Crystals that contain lithium: calculated basal-plane phonon-limited resistivity at 300 K and basal-plane product of resistivity and mean free path

Using the unnamed code with r2SCAN, basal-plane phonon-limited resistivity at 300 K and basal-plane product of resistivity and mean free path were calculated for 6 crystals that contain lithium. The table gives the results. The mean atomic mass is not a calculated result. It follows directly from the formula.

\begin{tabular}{lrrr}
\hline
crystal & mean atomic mass (u) & basal-plane phonon-limited resistivity at 300 K (μΩ cm) & basal-plane product of resistivity and mean free path (×10⁻¹⁶ Ω m²) \\
\hline
LiPd (WC type) & 56.68 & 2 & 9.3 \\
LiMg (P4/mmm) & 15.62 & 6 & 9.9 \\
LiPt (WC type) & 101.01 & 3 & 7.1 \\
Li3Ga2 (R-3m) & 32.05 & 11 & 14.7 \\
LiAg (WC type) & 57.41 & 6 & 8.7 \\
Li2F (CdI2 type) & 10.96 & 5 & 13.9 \\
\hline
\end{tabular}

- Between LiPt (7.1 ×10⁻¹⁶ Ω m²) and Li3Ga2 (14.7 ×10⁻¹⁶ Ω m²) lies the whole spread of basal-plane product of resistivity and mean free path in this table.
- The basal-plane product of resistivity and mean free path mostly runs against the mean atomic mass here, with some exceptions.
- Compare Li3Ga2 with LiMg. The mean atomic mass of Li3Ga2 is 32.05 u, that of LiMg 15.62 u, and yet the basal-plane product of resistivity and mean free path of Li3Ga2 (14.7 ×10⁻¹⁶ Ω m²) is larger than that of LiMg (9.9 ×10⁻¹⁶ Ω m²).